Table of shear modulus, maximum zone-centre phonon frequency without LO shift and minimum optical phonon frequency for crystals that contain silicon

This table holds 10 crystals that contain silicon. For each one it gives the shear modulus, maximum zone-centre phonon frequency without LO shift and minimum optical phonon frequency, as calculated with r2SCAN in GPAW 26.7.0.

```
crystal     structure  shear modulus (GPa)  max. phonon at Γ, no LO shift (cm⁻¹)  min. optical phonon at Γ (cm⁻¹)
SiGe        NiAs type                   34                                   266                            105.3
Si3Ge           P-4m2                   65                                   494                            132.2
HfNiSi   half-Heusler                   98                                   308                            245.1
HfPtSi   half-Heusler                   72                                   260                            181.9
SiGe             Pmma                   62                                   486                            107.8
SiGe7           P-43m                   57                                   388                             82.8
MoSi2          I4/mmm                  194                                   439                            278.1
SiC          wurtzite                  200                                   846                            271.4
Si3Ge5          P-43m                   61                                   411                             95.0
TiSiC2           P3m1                   90                                   820                             99.9
```

The table shows a trend. When the minimum optical phonon frequency is higher, the shear modulus is mostly higher too. Compare SiGe (NiAs type) and Si3Ge5: minimum optical phonon frequency 105.3 cm⁻¹ and 95.0 cm⁻¹, shear modulus 34 GPa and 61 GPa. Here the crystal with the higher minimum optical phonon frequency has the lower shear modulus, against the trend.

The shear modulus averages 56 GPa over the 5 crystals that contain germanium. Over the other crystals it averages 131 GPa. The shear modulus ranges from 34 GPa for SiGe (NiAs type) to 200 GPa for SiC.